### The Fermi velocity and formation energy of crystals of two elements

What follows is a set of 8 crystals of two elements, with the Fermi velocity and formation energy of each worked out by calculation with PBE+D3(BJ) in VASP 6.6.1.

| crystal | structure | mean Fermi velocity (×10⁵ m/s) | formation energy (eV/atom) |
|---|---|---|---|
| In2Cu | I4/mmm | 12.4 | 0.1144 |
| InAs | P4/nmm | 5.1 | 0.0221 |
| CuSe | Pmmn | 5.2 | −0.0245 |
| CuSe | wurtzite | 4.9 | −0.0386 |
| RhTe2 | CdI2 type | 6.6 | −0.4058 |
| NbSe2 | R3m | 2.6 | −0.8542 |
| NaI3 | I4/mmm | 11.5 | −0.8615 |
| LuS | zinc blende | 6.0 | −1.5764 |

No crystal in the table has a formation energy above that of In2Cu, which comes to 0.1144 eV/atom, and none falls below that of LuS, at −1.5764 eV/atom. The Fermi velocity and the formation energy show no clear relation to each other here. If the table is split in two, the 3 crystals that contain copper average 0.0171 eV/atom in formation energy, while the remaining ones average −0.7352 eV/atom.